For 16 crystals of space group Cmmm we calculated the formation energy, volume per atom, maximum atomic spin moment and density with PBEsol, using VASP, and collected the results in the table below.

| crystal | formation energy (eV/atom) | volume per atom (Å³) | max. spin moment of an atom (μB) | density (g/cm³) |
|---|---|---|---|---|
| Cr2MoO9 | -1.535 | 13.32 | 0.07 | 3.572 |
| VPbO4 | -1.628 | 11.99 | 0.72 | 7.434 |
| ZnCu3F8 | -1.682 | 11.31 | 0.74 | 4.993 |
| VSnO4 | -2.052 | 10.96 | 1.00 | 5.899 |
| ZrRu2Pb3O9 | -1.531 | 12.82 | 1.21 | 9.145 |
| CoNi3 | 0.008 | 10.37 | 1.66 | 9.407 |
| Co2NiPd | 0.088 | 11.61 | 1.76 | 10.122 |
| Mn2Co2N | -0.178 | 9.92 | 2.35 | 8.094 |
| Nb2Cr3WN6 | -0.689 | 9.55 | 2.37 | 8.832 |
| AlFe2Sb3O9 | -1.340 | 10.68 | 2.37 | 6.715 |
| FeNiBi2 | 0.235 | 19.55 | 2.40 | 11.308 |
| Fe14CoNi | 0.012 | 10.95 | 2.40 | 8.523 |
| MnFeCo | 0.082 | 10.83 | 2.40 | 8.677 |
| CrCoBr4 | -0.557 | 22.36 | 3.18 | 5.330 |
| Ba3EuSi8 | -0.412 | 23.38 | 6.52 | 4.669 |
| EuCd2Ag3 | -0.222 | 21.51 | 6.58 | 9.011 |

The formation energy ranges from -2.052 eV/atom for VSnO4 to 0.235 eV/atom for FeNiBi2. Across the table, a higher density tends to go with a higher formation energy. VPbO4 and Ba3EuSi8 are an example where the tendency fails: the density of VPbO4 is higher (7.434 g/cm³ against 4.669 g/cm³), and still its formation energy, -1.628 eV/atom, is lower than the -0.412 eV/atom found for Ba3EuSi8. Of the crystals in the table, 5 contain oxygen. Their formation energy averages -1.617 eV/atom, while the other crystals average -0.301 eV/atom.